# Calculated lattice parameter a and effective electron mass for crystals of space group P321 that contain oxygen

We report the lattice parameter a and effective electron mass of 7 crystals of space group P321 that contain oxygen. Each value was calculated with r2SCAN, as implemented in VASP.

| crystal | a (Å) | electron mass (mₑ) |
|---|---|---|
| TiSiO4 | 5.2495 | 2.4 |
| SiCO4 | 4.4222 | 0.6 |
| ZrSiO4 | 5.3094 | 0.7 |
| SnCO4 | 4.6484 | 0.4 |
| HfSiO4 | 5.3091 | 0.7 |
| HfGeO4 | 5.4132 | 0.6 |
| GeSnO4 | 5.3667 | 0.4 |

- Of the crystals in the table, HfGeO4 has the largest lattice parameter a (5.4132 Å) and SiCO4 the smallest lattice parameter a (4.4222 Å).
- In this table, the lattice parameter a and the effective electron mass vary largely independently of each other.
- Along the series TiSiO4 5.2495 Å, ZrSiO4 5.3094 Å, HfSiO4 5.3091 Å, the lattice parameter a changes direction as the element moves down its group.